Elastic constant C12, transverse speed of sound and effective hole mass of crystals that contain oxygen

All 8 crystals that contain oxygen in the table were run with PBE in VASP, and the columns give elastic constant C12, transverse speed of sound and effective hole mass.

| crystal | structure | C12 (GPa) | transverse speed of sound (km/s) | hole mass (mₑ) |
|---|---|---|---|---|
| LiPO2 | R-3m | 86.4 | 4.29 | 1.026 |
| Sr2CaO3 | P-3m1 | 52.2 | 3.65 | 0.846 |
| BaCaHf2O6 | P4/mmm | 83.0 | 3.53 | 1.261 |
| SrHfAl2O6 | P4/mmm | 139.8 | 4.41 | 0.843 |
| ZnGa2O4 | spinel | 136.0 | 3.62 | 1.587 |
| PbTiO3 | cubic perovskite | 117.4 | 3.36 | 0.448 |
| Ta2Zn2O7 | Fd-3m | 85.5 | 3.15 | 1.271 |
| ZrSO | P2_13 | 97.4 | 3.27 | 0.655 |

For these crystals, knowing the elastic constant C12 tells you little about the effective hole mass. For PbTiO3 the effective hole mass is 0.448 mₑ, the smallest in the set, whereas ZnGa2O4 reaches 1.587 mₑ, the largest.